The lattice parameter a and minimum optical phonon frequency of crystals with the fluorite structure

Below are 9 crystals with the fluorite structure with their lattice parameter a and minimum optical phonon frequency, each calculated with PET-MAD-S 1.6 using UPET 0.3.1.

```
crystal  a (Å)  min. optical phonon at Γ (cm⁻¹)
GePb2    7.168                            59.56
PtPb2    6.768                            95.23
AuSn2    6.742                           109.17
PtSn2    6.479                           129.02
TiSi2    5.913                           213.33
CaH2     5.385                           725.13
CdF2     5.383                           228.33
NiSi2    5.370                           324.70
LuH2     4.979                          1085.76
```

Crystals with a higher minimum optical phonon frequency mostly have a smaller lattice parameter a, though the trend is not strict. The trend does not hold for CaH2 and CdF2. With 725.13 cm⁻¹ against 228.33 cm⁻¹, CaH2 has the higher minimum optical phonon frequency, and still its lattice parameter a, at 5.385 Å, is larger than that of CdF2, at 5.383 Å. In this table, GePb2 has the largest lattice parameter a, at 7.168 Å, and LuH2 the smallest, at 4.979 Å.